Lattice parameter a, maximum atomic spin moment and density of states near the Fermi level of crystals of the Cu3Au type

The following table gathers 10 crystals of the Cu3Au type. For each of them, the lattice parameter a, maximum atomic spin moment and density of states near the Fermi level were obtained by calculation with WC in GPAW 26.7.0.

| crystal | a (Å) | max. spin moment of an atom (μB) | DOS within 0.2 eV of the Fermi level (states/eV per atom) |
|---|---|---|---|
| MnAu3 | 4.070 | 3.985 | 0.561 |
| MnAg3 | 4.036 | 3.935 | 0.623 |
| MnCu3 | 3.649 | 3.476 | 0.726 |
| Fe3Ge | 3.602 | 2.094 | 0.747 |
| MnPd3 | 3.867 | 3.741 | 1.017 |
| MnNi3 | 3.514 | 2.957 | 1.139 |
| Fe3Ni | 3.498 | 1.818 | 1.408 |
| Ni3Pt | 3.611 | 0.722 | 1.611 |
| Ni3Pd | 3.597 | 0.748 | 1.618 |
| Ni3Au | 3.660 | 0.557 | 1.671 |

- On the whole, the maximum atomic spin moment is smaller where the density of states near the Fermi level is higher. This is a tendency, not a strict law.
- One departure from the rule is found in MnPd3, whose density of states near the Fermi level of 1.017 states/eV per atom is higher than the 0.726 states/eV per atom of MnCu3, while its maximum atomic spin moment of 3.741 μB is larger than the 3.476 μB of MnCu3.
- Among the 5 crystals that contain nickel, the mean density of states near the Fermi level is 1.489 states/eV per atom. The remaining crystals have a mean of 0.735 states/eV per atom.
- The density of states near the Fermi level spans a range from 0.561 states/eV per atom for MnAu3 up to 1.671 states/eV per atom for Ni3Au.
- Along the series MnCu3 0.726 states/eV per atom, MnAg3 0.623 states/eV per atom, MnAu3 0.561 states/eV per atom, in which a single element moves down its group, the density of states near the Fermi level goes down with every step.